**Maximum atomic spin moment and maximum gap near the Fermi level across point defects in crystals that contain titanium**

This entry collects the maximum atomic spin moment and maximum gap near the Fermi level of 10 point defects in crystals that contain titanium. All values come from PBEsol+U calculations run in SIESTA. Before these calculations, each structure was relaxed with PBEsol.

\begin{tabular}{lrrrr}
\hline
crystal & crystal structure & defect & max. spin moment of an atom (μB) & max. gap near the Fermi level (eV) \\
\hline
ZrTi3O8 & Cm & Ti vacancy (site 3 of 3), cell of 35 atoms & 0.665 & 1.9 \\
Mg4TiSiO8 & P3m1 & 4.17\% F & 0.798 & 4.2 \\
HfTi2GeO8 & Cmm2 & O vacancy (site 2 of 4), cell of 23 atoms & 0.514 & 1.0 \\
Sr2TiO4 & Immm & O vacancy (site 3 of 3), −0.75\% biaxial strain in the (100) plane, cell of 34 atoms & 0.432 & 2.1 \\
ZrHfTiGeO8 & Pm & 12.5\% N & 0.780 & 0.8 \\
HfTiO4 & Cm & 16.7\% Nb & 0.377 & 3.0 \\
PbTiO3 & P4mm & 5.56\% Cl & 0.634 & 1.8 \\
TiO2 & P6\_222 & Al-doped, cell of 27 atoms & 0.162 & 3.7 \\
TiSiO4 & P321 & 12.5\% N & 0.811 & 3.0 \\
SrTiO3 & I4/mcm & Sr-on-Ti antisite, cell of 40 atoms & 0.407 & 1.9 \\
\hline
\end{tabular}

The maximum atomic spin moment ranges from 0.162 μB for Al-doped TiO2 to 0.811 μB for TiSiO4 with 12.5% N. Whatever the maximum gap near the Fermi level, the maximum atomic spin moment varies without any evident dependence on it in this set.